Calculated band gap and net spin moment per atom of crystals that contain sodium

Table 1 lists the band gap and net spin moment per atom of 7 crystals that contain sodium, calculated at the r2SCAN+rVV10 level with the unnamed code. All calculations were performed on structures relaxed beforehand with r2SCAN. The mean atomic mass is not a calculated quantity but follows directly from the chemical formula.

```
crystal    structure  band gap (eV)  mean atomic mass (u)  net moment per atom (μB)
Na2CoSnO4       C2/m           1.27                    36                     0.375
Na3CrBr6       P-31c           2.42                    60                     0.300
Na3CrI6        P-31c           1.60                    88                     0.300
Na3CrCl6       P-31c           2.79                    33                     0.300
NaMnPO4         Pnma           2.87                    25                     0.714
NaCrS2          R-3m           1.76                    35                     0.750
NaFe4Sb12       Im-3           0.00                   100                     0.176
```

There is a clear tendency for the mean atomic mass to be lower in crystals whose net spin moment per atom is larger. Exceptions do occur. Na2CoSnO4 has a larger net spin moment per atom than Na3CrCl6 (0.375 μB against 0.300 μB), yet its mean atomic mass is higher (36 u against 33 u).